For 10 crystals that contain zinc, we compute the minimum direct gaps with PBEsol, using FLEUR, and collect the results in the table below. Before these calculations, we relax the crystal structures with PBE. The column for mean atomic mass needs no calculation, since the formula alone determines it. Some of these crystals exist only on paper, and calculations like these do not reveal whether all of them can be made.

```
crystal     structure  mean atomic mass (u)  minimum direct gap (eV)
ZnPb2Te2S        P3m1                 127.8                    0.891
Zn3CdTe4         P3m1                 102.4                    0.672
ZnCd2Se3         P3m1                  87.9                    0.427
ZnBeCd2Se4         Pm                  76.9                    0.839
ScZn2CuSe4      I-42m                  69.4                    1.331
Mg2ZnTe2S        P3m1                  66.9                    0.504
ZnIn2O4        spinel                  51.3                    1.087
MgZnIn4O8       F-43m                  48.4                    1.397
MgZn3O4         I-42m                  35.6                    1.204
Na2ZnS2          Ibam                  35.1                    2.253
```

Most crystals follow one pattern here: the higher the mean atomic mass, the smaller the minimum direct gap. ZnPb2Te2S does not follow this trend. Its mean atomic mass is higher than that of Mg2ZnTe2S (127.8 u against 66.9 u), but its minimum direct gap is larger (0.891 eV against 0.504 eV).